r2SCAN calculations in VASP supply the density of states near the Fermi level, Fermi velocity, density and lattice parameter a for the 17 crystals with the half-Heusler structure of this table.

| crystal | DOS within 0.2 eV of the Fermi level (states/eV per atom) | mean Fermi velocity (×10⁵ m/s) | density (g/cm³) | a (Å) |
|---|---|---|---|---|
| VNiAs | 0.7 | 1.474 | 7.0 | 5.5876 |
| NbRuSi | 1.2 | 3.233 | 7.2 | 5.9059 |
| VNiP | 0.6 | 1.585 | 5.9 | 5.4247 |
| RuMoSi | 0.2 | 3.384 | 7.7 | 5.7838 |
| MgPdBi | 0.4 | 8.712 | 8.4 | 6.4619 |
| MgAgBi | 0.2 | 8.270 | 7.6 | 6.6687 |
| NiSiAs | 0.5 | 6.260 | 6.0 | 5.6440 |
| TiAlMo | 1.4 | 2.272 | 5.0 | 6.0898 |
| InAgAu | 0.4 | 11.367 | 10.5 | 6.4311 |
| HfRuSi | 1.2 | 3.326 | 9.5 | 6.0015 |
| MgInGe | 0.6 | 7.903 | 4.8 | 6.6219 |
| TiCoSi | 1.8 | 1.621 | 5.3 | 5.5395 |
| InCuGe | 0.2 | 9.185 | 7.0 | 6.2009 |
| ZnInGe | 0.5 | 9.534 | 6.3 | 6.4500 |
| AlCuGe | 0.2 | 7.430 | 5.4 | 5.8426 |
| AlAgGe | 0.2 | 7.920 | 5.9 | 6.1449 |
| YPdSn | 1.0 | 3.198 | 7.2 | 6.6169 |

Crystals with a higher Fermi velocity tend to have a larger lattice parameter a, though not in every case. NiSiAs runs against this: its Fermi velocity is higher than that of TiAlMo (6.260 ×10⁵ m/s against 2.272 ×10⁵ m/s), yet its lattice parameter a is smaller (5.6440 Å against 6.0898 Å). Likewise, AlCuGe does not follow the tendency relative to YPdSn. Its Fermi velocity is higher (7.430 ×10⁵ m/s against 3.198 ×10⁵ m/s), and its lattice parameter a is nevertheless smaller (5.8426 Å against 6.6169 Å). The 3 crystals that contain nickel have a mean lattice parameter a of 5.5521 Å. The others average 6.1971 Å.